For 8 crystals of space group Imm2, the band gaps were calculated at the PBE0@PBE level in GPAW 26.7.0. The results are tabulated below. The structures were not relaxed in these runs. They had been relaxed earlier with PBEsol. No calculation was needed for the mean atomic mass, which followed from the formula.

```
crystal,band gap (eV),mean atomic mass (u)
Mg2SiH2O5,6.941,16
Mg2GeH2O5,6.333,20
SrSi6N8,5.179,25
Mg2SnH2O5,5.016,25
Al2GaP3,2.894,36
Al2GaAsP2,2.750,43
Mg4Cd4TeSe3S4,2.828,65
Mg4Cd4Te3SeS4,2.489,71
```

The largest band gap in the table belonged to Mg2SiH2O5, at 6.941 eV, and the smallest to Mg4Cd4Te3SeS4, at 2.489 eV. Crystals with a larger band gap generally had a lower mean atomic mass. Mg4Cd4TeSe3S4 and Al2GaAsP2 went against this trend. Mg4Cd4TeSe3S4 had the larger band gap of the two (2.828 eV against 2.750 eV), yet its mean atomic mass was higher: 65 u against 43 u. Averaged over the 3 crystals that contain oxygen, the band gap was 6.097 eV. For the rest it was 3.228 eV. In the series Mg2SiH2O5 6.941 eV, Mg2GeH2O5 6.333 eV, Mg2SnH2O5 5.016 eV, where one element moved down a group, the band gap fell at each step.